## Effective hole mass, minimum direct gap and effective electron mass for a set of crystals that contain cadmium

Below you will find 17 crystals that contain cadmium, together with their effective hole mass, minimum direct gap and effective electron mass. These numbers were calculated using GPAW and PBE. The crystal structures used here had already been relaxed with PBEsol, which is a different method. The mean atomic mass in the table is not a result of the calculations. It follows directly from the chemical formula.

| crystal | structure | hole mass (mₑ) | minimum direct gap (eV) | mean atomic mass (u) | electron mass (mₑ) |
|---|---|---|---|---|---|
| Cd4HgTe5 | Imm2 | 0.108 | 0.43 | 128.8 | 0.040 |
| MgZnCd2Te4 | P3m1 | 0.244 | 1.07 | 103.1 | 0.101 |
| Zn3Cd3Te5S | Cm | 0.208 | 0.70 | 100.3 | 0.090 |
| MgZn2CdTe4 | Pm | 0.267 | 1.29 | 97.2 | 0.102 |
| ZnCd3TeSe3 | P3m1 | 0.209 | 0.63 | 95.9 | 0.073 |
| Cd4TeSeS2 | Pm | 0.195 | 0.32 | 90.0 | 0.081 |
| Be2Cd2Te3Se | C2 | 0.245 | 1.66 | 88.1 | 0.155 |
| MgCd2Se3 | Imm2 | 0.319 | 1.23 | 81.0 | 0.118 |
| Cs2CdPbCl6 | P4/mmm | 0.245 | 2.38 | 79.8 | 0.379 |
| Cd6SeS5 | Cm | 0.320 | 1.03 | 76.1 | 0.118 |
| Zn2CdTeS2 | P3m1 | 0.227 | 0.36 | 72.5 | 0.115 |
| Zn2CdHgS4 | P3m1 | 0.353 | 0.82 | 71.5 | 0.118 |
| Ba3CdSn4O12 | Pmm2 | 1.696 | 1.21 | 59.6 | 0.241 |
| KYCd2Cl8 | Cm | 3.791 | 3.26 | 53.0 | 0.542 |
| Cd2SiGeN4 | P2_1 | 1.129 | 1.77 | 47.7 | 0.220 |
| CdGeH2O4 | Pm | 1.528 | 1.56 | 31.4 | 0.259 |
| MgCdH3F | Amm2 | 0.692 | 2.50 | 26.5 | 0.414 |

Broadly speaking, where the effective electron mass is larger, the effective hole mass is larger as well. Compare Cs2CdPbCl6 with Zn2CdHgS4. Although Cs2CdPbCl6 has the larger effective electron mass of the two (0.379 mₑ and 0.118 mₑ), its effective hole mass of 0.245 mₑ is smaller than the 0.353 mₑ of Zn2CdHgS4. If we pick out the 8 crystals that contain tellurium, their average effective hole mass is 0.213 mₑ. For the others, it is 1.119 mₑ. The largest effective hole mass in this table is that of KYCd2Cl8, 3.791 mₑ, while the smallest is that of Cd4HgTe5, 0.108 mₑ.

These results do not show whether each crystal can be made in practice, and some of them are known only on paper.